For 11 crystals that contain selenium, mean nearest-neighbour distance and formation energy as calculated with LDA using SIESTA 5.4.2. Mean atomic mass comes from the formula alone.

| crystal | mean nearest-neighbour distance (Å) | formation energy (eV/atom) | mean atomic mass (u) |
|---|---|---|---|
| Ti2SeS3 (P3m1) | 2.43 | -1.4079 | 45.15 |
| Ti2TeSe3 (P3m1) | 2.59 | -0.9418 | 76.71 |
| MoSeS (P-6m2) | 2.46 | -0.9276 | 68.99 |
| ScSbTe2Se (R3m) | 2.84 | -0.8037 | 100.18 |
| Ta2WMoSe8 (Pmm2) | 2.55 | -0.7203 | 106.12 |
| GaTlTeSe (Pm) | 2.70 | -0.4292 | 120.17 |
| InSbSe3 (R3m) | 2.77 | -0.4242 | 94.70 |
| Zn2Cd3Hg3Se8 (Cmm2) | 2.51 | -0.4129 | 106.35 |
| ZnHg3Se2S2 (Cm) | 2.46 | -0.3288 | 111.15 |
| Hg4TeSe2S (P3m1) | 2.62 | -0.2081 | 140.00 |
| SbAs5Te7Se2 (P3m1) | 2.85 | -0.0547 | 103.17 |

Formation energy is highest for SbAs5Te7Se2 (-0.0547 eV/atom) and lowest for Ti2SeS3 (-1.4079 eV/atom). Crystals with a higher formation energy mostly have a higher mean atomic mass. For SbAs5Te7Se2 the formation energy is higher than for GaTlTeSe (-0.0547 eV/atom, -0.4292 eV/atom), but the mean atomic mass is lower (103.17 u, 120.17 u). The 3 crystals that contain mercury have a mean formation energy of -0.3166 eV/atom, the others -0.7137 eV/atom.